# Calculated band gap and effective electron mass of crystals of space group R3

We calculated the band gap and effective electron mass of 10 crystals of space group R3 with r2SCAN, using VASP 6.6.1. The values are collected below. All calculations start from structures relaxed with PBEsol. The column for mean atomic mass is taken from the formula of each crystal rather than calculated.

| crystal | band gap (eV) | mean atomic mass (u) | electron mass (mₑ) |
|---|---|---|---|
| Al4GaIn3O12 | 3.4 | 35.7 | 0.322 |
| Al2Ga5BiO12 | 2.7 | 40.2 | 0.476 |
| Al4GaBi3O12 | 3.0 | 49.8 | 0.627 |
| Sc2SnPbO6 | 2.7 | 51.2 | 0.782 |
| ScAlBi2O6 | 3.4 | 58.6 | 0.550 |
| Lu2GaInO6 | 3.2 | 63.0 | 0.324 |
| ZnGeBi2O6 | 3.5 | 65.2 | 0.684 |
| NiSnBi2O6 | 2.2 | 69.1 | 0.854 |
| HfNiBi2O6 | 2.6 | 75.1 | 0.776 |
| NiPbBi2O6 | 1.2 | 78.0 | 1.117 |

At the two ends of the band gap range are ZnGeBi2O6, with 3.5 eV, and NiPbBi2O6, with 1.2 eV. There is a general tendency for the effective electron mass to be smaller in crystals where the band gap is larger. ZnGeBi2O6 and Al2Ga5BiO12 break the pattern. ZnGeBi2O6 has the larger band gap, 3.5 eV to 2.7 eV, but its effective electron mass is larger, 0.684 mₑ to 0.476 mₑ.